**Crystals that contain iron, calculated Fermi velocity, degree of spin polarisation near the Fermi level and density of states near the Fermi level**

The table lists the Fermi velocity, degree of spin polarisation near the Fermi level and density of states near the Fermi level of 7 crystals that contain iron, calculated with PBEsol in VASP 6.6.1.

```
crystal            mean Fermi velocity (×10⁵ m/s)  degree of spin polarisation (%)  DOS within 0.2 eV of the Fermi level (states/eV per atom)
Fe2PdPt (C2/m)                                3.6                             58.5                                                      0.807
FeCoNi2 (Cmmm)                                3.0                             60.3                                                      0.820
FeCo2Pt (Pmm2)                                2.6                             56.8                                                      0.912
FePd2Pt (Pmmm)                                3.2                             31.2                                                      0.974
Mn2FeCo (Heusler)                             2.7                             76.0                                                      0.989
FeAg (CsCl type)                              2.7                             74.8                                                      1.212
Fe2SbBr (R-3m)                                2.0                             62.3                                                      1.396
```

The density of states near the Fermi level ranges from 0.807 states/eV per atom for Fe2PdPt to 1.396 states/eV per atom for Fe2SbBr. As a rule, the Fermi velocity is lower where the density of states near the Fermi level is higher. Mn2FeCo is an exception: its density of states near the Fermi level is higher than that of FeCo2Pt (0.989 states/eV per atom against 0.912 states/eV per atom), yet its Fermi velocity is higher (2.7 ×10⁵ m/s against 2.6 ×10⁵ m/s). Averaged over the 3 crystals that contain platinum, the density of states near the Fermi level is 0.898 states/eV per atom. Over the others it is 1.104 states/eV per atom.